## Results for crystals of space group Fm-3m that contain tungsten: density and lattice parameter a

The following table summarises density and lattice parameter a for 6 crystals of space group Fm-3m that contain tungsten. The values were computed in Quantum ESPRESSO at the AM05 level. The mean atomic mass follows directly from the formula of each crystal and is not a calculated result.

\begin{tabular}{lrrr}
\hline
crystal & density (g/cm³) & a (Å) & mean atomic mass (u) \\
\hline
CoW3 & 17.6 & 6.1342 & 153 \\
NiW3 & 17.5 & 6.1404 & 153 \\
FeW3 & 17.4 & 6.1488 & 152 \\
AgW3 & 17.3 & 6.3297 & 165 \\
Ba2MnWO6 & 7.4 & 8.1715 & 61 \\
Ba2CdWO6 & 7.6 & 8.3452 & 67 \\
\hline
\end{tabular}

- The density and the lattice parameter a tend to move in opposite directions, a higher density usually being accompanied by a smaller lattice parameter a.
- The tendency does not hold for Ba2CdWO6 compared with Ba2MnWO6. With density values of 7.6 g/cm³ and 7.4 g/cm³, their lattice parameters a are 8.3452 Å and 8.1715 Å, so the lattice parameter a of Ba2CdWO6 is larger.
- At the ends of the range of the lattice parameter a stand Ba2CdWO6 (8.3452 Å) and CoW3 (6.1342 Å).